Listed here are 7 films with (001) faces together with their mean nearest-neighbour distance and surface energy. The calculations used PET-OMat-S as implemented in UPET 0.3.1.

| crystal | crystal structure | film | mean nearest-neighbour distance (Å) | surface energy (J/m²) |
|---|---|---|---|---|
| NiPtSiGe(001) | P2_1 | 14.1 Å | 2.37 | 1.0 |
| Ta(001) | bcc | 9.8 Å | 2.79 | 2.5 |
| Ni(001) | fcc | 12.1 Å | 2.46 | 2.4 |
| Fe(001) | bcc | 7.2 Å | 2.45 | 2.7 |
| ScN(001) | rock salt | 13.4 Å | 2.21 | 1.2 |
| NiAs2(001) | Pnnm | 8.9 Å | 2.30 | 1.0 |
| Li(001) | fcc | 6.5 Å | 3.05 | 0.4 |

Across these crystals, knowing the surface energy says little about the mean nearest-neighbour distance. Mean nearest-neighbour distance ranges from 2.21 Å for ScN(001) up to 3.05 Å for Li(001).